The following table summarises transverse speed of sound, band gap and longitudinal speed of sound for 15 crystals that contain lead. The values were computed in SIESTA at the optB88-vdW level.

```
crystal                    transverse speed of sound (km/s)  band gap (eV)  longitudinal speed of sound (km/s)
Pb2SeSO6 (Pm)                                          1.88          2.785                               3.660
IrPb (P6/mmm)                                          1.71          0.000                               3.472
Pt3Pb (Cu3Au type)                                     1.57          0.000                               3.587
NbAlPb2O6 (Fm-3m)                                      3.28          2.602                               5.895
Ba2ZrPbO6 (Fm-3m)                                      3.35          1.690                               5.815
Mg4SiPbO8 (F-43m)                                      3.70          1.407                               6.765
SrPbF4 (R-3m)                                          2.03          4.582                               4.287
Cd2SnPbP4 (I-4)                                        2.15          0.000                               4.018
Li2PbAsN (P4/mmm)                                      2.09          0.000                               3.928
Ba2TiPbO6 (Fm-3m)                                      3.44          0.966                               5.848
PbF2 (fluorite)                                        1.86          4.389                               3.844
Pb4Se3S (Pm-3m)                                        1.92          0.507                               3.397
SrYPb6 (Fm-3m)                                         1.19          0.000                               2.502
KPbCl3 (cubic perovskite)                              1.65          2.162                               3.383
CdPbP2 (I-42d)                                         2.03          0.000                               3.799
```

On the whole, the transverse speed of sound is higher where the longitudinal speed of sound is higher, although the tendency is not strict. The tendency does not hold for Pt3Pb compared with Pb4Se3S. With longitudinal speed of sound values of 3.587 km/s and 3.397 km/s, their transverse speeds of sound are 1.57 km/s and 1.92 km/s, so the transverse speed of sound of Pt3Pb is lower. At the ends of the range of the transverse speed of sound stand Mg4SiPbO8 (3.70 km/s) and SrYPb6 (1.19 km/s).